Table of formation energy, volume per atom and density for crystals that contain gold

This table gives calculated formation energy, volume per atom and density for 10 crystals that contain gold. The method is PBE, and the program is VASP 6.6.1. Mean atomic masses are given by the formula of each crystal and are not results of the calculations. As a rule, PBE gives slightly large volumes and hence slightly low densities.

```json
[
  {"crystal": "Ti2CoAuP2 (Pmn2_1)", "formation energy (eV/atom)": -0.6943, "mean atomic mass (u)": 68.93, "volume per atom (Å³)": 14.249, "density (g/cm³)": 8.03},
  {"crystal": "Ca2InAuO4 (P4/mmm)", "formation energy (eV/atom)": -1.6107, "mean atomic mass (u)": 56.99, "volume per atom (Å³)": 14.708, "density (g/cm³)": 6.43},
  {"crystal": "Li4InAuGe2 (R-3m)", "formation energy (eV/atom)": -0.3241, "mean atomic mass (u)": 60.60, "volume per atom (Å³)": 16.261, "density (g/cm³)": 6.19},
  {"crystal": "Cu3Au3Sn2 (Pm)", "formation energy (eV/atom)": -0.0284, "mean atomic mass (u)": 127.37, "volume per atom (Å³)": 17.459, "density (g/cm³)": 12.11},
  {"crystal": "AlAu (P2_1/m)", "formation energy (eV/atom)": -0.4093, "mean atomic mass (u)": 111.98, "volume per atom (Å³)": 17.633, "density (g/cm³)": 10.55},
  {"crystal": "CuAuSn (I4/mmm)", "formation energy (eV/atom)": -0.1020, "mean atomic mass (u)": 126.41, "volume per atom (Å³)": 18.782, "density (g/cm³)": 11.18},
  {"crystal": "InAuSn2 (Heusler)", "formation energy (eV/atom)": 0.0507, "mean atomic mass (u)": 137.30, "volume per atom (Å³)": 24.873, "density (g/cm³)": 9.17},
  {"crystal": "Na3Au3Sb2 (R-3m)", "formation energy (eV/atom)": -0.3760, "mean atomic mass (u)": 112.92, "volume per atom (Å³)": 25.753, "density (g/cm³)": 7.28},
  {"crystal": "Ag5AuCl6 (R3)", "formation energy (eV/atom)": -0.3721, "mean atomic mass (u)": 79.08, "volume per atom (Å³)": 27.306, "density (g/cm³)": 4.81},
  {"crystal": "AuSn2Pb2 (Aea2)", "formation energy (eV/atom)": -0.0586, "mean atomic mass (u)": 169.76, "volume per atom (Å³)": 28.372, "density (g/cm³)": 9.94}
]
```

There is a tendency for the mean atomic mass to be higher in crystals whose volume per atom is larger. Compare Ag5AuCl6 with Cu3Au3Sn2: a larger volume per atom for Ag5AuCl6 (27.306 Å³ against 17.459 Å³) comes with a lower mean atomic mass (79.08 u against 127.37 u).